Calculations with LAK in VASP supplied the minimum direct gap, ionisation energy and electron affinity for the 15 films with (100) faces listed here. Before these calculations, the structures were relaxed with a different method, r2SCAN.

```
crystal,crystal structure,film,minimum direct gap (eV),ionisation energy (eV),electron affinity (eV)
KMgBi(100),P4/nmm,12.2 Å,0.50,3.536,3.04
Sn4PbTe4Se(100),I4/mmm,8.8 Å,0.67,4.429,3.80
Hg5TeSe4(100),I-4m2,8.8 Å,0.77,5.326,4.55
AlGa2Sb2As(100),Imm2,8.6 Å,0.89,4.854,3.97
In3SbAsP(100),Imm2,10.9 Å,0.93,4.881,3.95
MgBi2O6(100),P4_2/mnm,7.3 Å,1.19,8.242,7.08
Sc3InN4(100),I4/mmm,4.5 Å,1.66,4.118,2.46
B3P2N(100),Imm2,7.5 Å,1.70,5.924,4.50
Si5Ge(100),Imm2,"7.8 Å, H-capped",1.78,4.945,3.16
SnO2(100),Pbcn,9.5 Å,1.86,8.328,6.57
HfSnO4(100),Cmmm,10.2 Å,1.88,7.549,5.80
Ag3PS4(100),Pmn2_1,3.8 Å,2.27,5.540,3.40
SnSiO4(100),P-42_1m,4.5 Å,3.60,8.403,4.80
Li2CN2(100),I4/mmm,5.5 Å,3.69,5.037,1.46
SiO2(100),rutile,12.6 Å,5.68,9.068,3.39
```

Of all the entries, SiO2(100) shows the largest minimum direct gap and KMgBi(100) the smallest: 5.68 eV against 0.50 eV. Read row by row, the table suggests that the minimum direct gap mostly follows the ionisation energy upward.

The trend fails for MgBi2O6(100) against Li2CN2(100): MgBi2O6(100) leads in ionisation energy (8.242 eV against 5.037 eV), but its minimum direct gap is smaller (1.19 eV against 3.69 eV). A mean minimum direct gap of 3.69 eV is found for the 3 entries that contain silicon, compared with 1.50 eV for the rest. Similar ionisation energies of 8.242 eV and 8.403 eV conceal a clear difference in minimum direct gap between MgBi2O6(100) and SnSiO4(100): 1.19 eV compared with 3.60 eV.